Scope: 10 crystals that contain zirconium. Quantities: elastic constant C33, maximum zone-centre phonon frequency without LO shift, density and transverse speed of sound. Method: PET-OMat-S, run in UPET. Calculations of this kind say nothing about whether each crystal can be made, and some of these crystals exist only on paper.

```
crystal             C33 (GPa)  max. phonon at Γ, no LO shift (cm⁻¹)  density (g/cm³)  transverse speed of sound (km/s)
NaZrS2 (R3m)           104.33                                   328            3.649                             2.872
BaZrFe2O6 (P4/mmm)     259.64                                   773            5.996                             3.015
Zr2NCl (P-6m2)         229.11                                   457            6.271                             3.578
Zr2Ti2VN5 (R3m)        407.59                                   561            6.338                             4.681
ZrNb3C2N2 (P3m1)       507.13                                   690            7.651                             4.181
ZrTaAlC (P6_3mc)       273.65                                   631            8.146                             3.505
Zr3HfN4 (P4/mmm)       496.31                                   484            8.780                             3.849
Zr2HfCN2 (P-3m1)       393.52                                   589            8.997                             4.060
ZrHfNbN3 (P-3m1)       366.05                                   525            9.650                             3.558
ZrHf2N2 (R3m)          336.31                                   486           11.162                             3.084
```

Crystals with a higher transverse speed of sound mostly have a higher elastic constant C33 as well. Zr2NCl departs from the tendency relative to ZrHf2N2: a higher transverse speed of sound (3.578 km/s against 3.084 km/s) with a lower elastic constant C33 (229.11 GPa against 336.31 GPa). The extremes of elastic constant C33 are 507.13 GPa for ZrNb3C2N2 and 104.33 GPa for NaZrS2. Mean elastic constant C33: 390.86 GPa for the 7 crystals that contain nitrogen, 212.54 GPa for the rest.